Below are 17 point defects in crystals that contain silicon with their substitution energy and change in volume per atom, each calculated with PET-OMat-S using UPET.

```
crystal     crystal structure                                                                 defect  substitution energy (eV)  change in volume (%)
Mg2SiGeO6                  R3                                             Sn-doped, cell of 40 atoms                      5.77                   4.7
HfTiSi3Ge                  Cm                                             Mg-doped, cell of 24 atoms                      2.55                   1.9
Si3Se2O4                   C2                                              B-doped, cell of 27 atoms                      1.86                  −2.5
SiGe                     Pnma                                              N-doped, cell of 32 atoms                      1.18                  −4.0
CoSi2                fluorite                                             Ru-doped, cell of 24 atoms                      0.81                   3.7
CdSiAs2                 I-42d                                             Ge-doped, cell of 32 atoms                      0.77                   0.1
HfSiC2                    R3m  Nb-doped, +2.25% biaxial strain in the (0001) plane, cell of 28 atoms                      0.47                  −0.7
Zr5Si3               P6_3/mcm                                             Sb-doped, cell of 48 atoms                      0.40                   0.9
Co4NiSi10                R-3m                                             Ga-doped, cell of 45 atoms                      0.30                   0.6
SiGe2                  Pmn2_1                                             Ga-doped, cell of 24 atoms                      0.26                   0.1
ZrTiSi2Ge2                 C2                                             Al-doped, cell of 36 atoms                      0.24                   0.5
Si3Ge5                   Pmm2                                             Ga-doped, cell of 32 atoms                      0.17                   0.1
Si2Ge3Sn               Pmn2_1                                             Al-doped, cell of 24 atoms                      0.03                   0.8
Cr3Si                   Pm-3n                                             Ti-doped, cell of 32 atoms                     −0.20                   1.3
MoSiC2                   P3m1                                              P-doped, cell of 32 atoms                     −0.24                   2.5
SiSn3C4                 P-43m                                              P-doped, cell of 32 atoms                     −0.55                  −3.4
NbSiC2                   P3m1                                             Zr-doped, cell of 32 atoms                     −0.56                   0.9
```

Knowing the substitution energy of a crystal here tells you little about its change in volume per atom. The substitution energy of P-doped SiSn3C4 (−0.55 eV) is close to that of Zr-doped NbSiC2 (−0.56 eV), yet their change in volume per atom differs clearly, at −3.4 % and 0.9 %. In this table, Sn-doped Mg2SiGeO6 has the highest substitution energy, at 5.77 eV, and Zr-doped NbSiC2 the lowest, at −0.56 eV.

The defects are neutral, and their energies are for atoms exchanged with the pure elements.